The table lists the surface energy and work function of 10 films that contain molybdenum, calculated with PBE in Quantum ESPRESSO.

| crystal | crystal structure | film | surface energy (J/m²) | work function (eV) |
|---|---|---|---|---|
| W4Mo(010) | Fmmm | 6.7 Å | 3.289 | 4.833 |
| WMo3(010) | Cmmm | 6.7 Å | 3.055 | 4.717 |
| NbMoAs4(100) | C2/m | 12.6 Å | 0.205 | 4.701 |
| TlMo3Te3(0001) | P6_3/m | 11.5 Å | 0.709 | 4.530 |
| Mo3B2(100) | P4/mbm | 6.0 Å | 3.080 | 4.513 |
| MoPH(11-20) | P-6m2 | 4.5 Å | 1.560 | 4.444 |
| HfMoN2(11-20) | P-6m2 | 6.0 Å | 1.509 | 3.889 |
| WMoN2(110) | I4mm | 6.0 Å | 1.710 | 3.848 |
| NbMo(100) | Cmmm | 11.3 Å | 3.082 | 3.764 |
| Ti2Mo2CN(100) | Imm2 | 8.4 Å | 1.981 | 3.751 |

W4Mo(010) has the largest work function in the table (4.833 eV), and Ti2Mo2CN(100) has the smallest work function (3.751 eV). Surface energy varies independently of work function across the listed crystals, as far as the table shows. The 3 crystals that contain nitrogen have a mean work function of 3.829 eV, against 4.500 eV for the remainder.